Table of minimum direct gap and volume per atom for crystals of space group C2/m

Below are 13 crystals of space group C2/m with their minimum direct gap and volume per atom, each calculated with PBEsol using SIESTA.

```
crystal	minimum direct gap (eV)	volume per atom (Å³)
ZrHf4O10	3.6	10.7
CdSiO3	1.6	10.7
In4SiO8	1.2	12.9
Sr2TaInO6	3.8	13.4
YIn2Cu3O6	1.0	14.4
Na2LaYO4	4.0	14.9
Ba2TaBiO6	2.5	15.7
ZnSn2O3	1.7	16.4
LaInAu2O4	1.3	17.0
Mg3ZnS4	2.0	17.2
RbCu3S2	0.6	18.0
Ge3SnTe4	0.2	27.5
CsRbLi4Br6	4.4	27.8
```

The minimum direct gap is largest for CsRbLi4Br6 (4.4 eV) and smallest for Ge3SnTe4 (0.2 eV). Minimum direct gap and volume per atom show no clear relation in this table.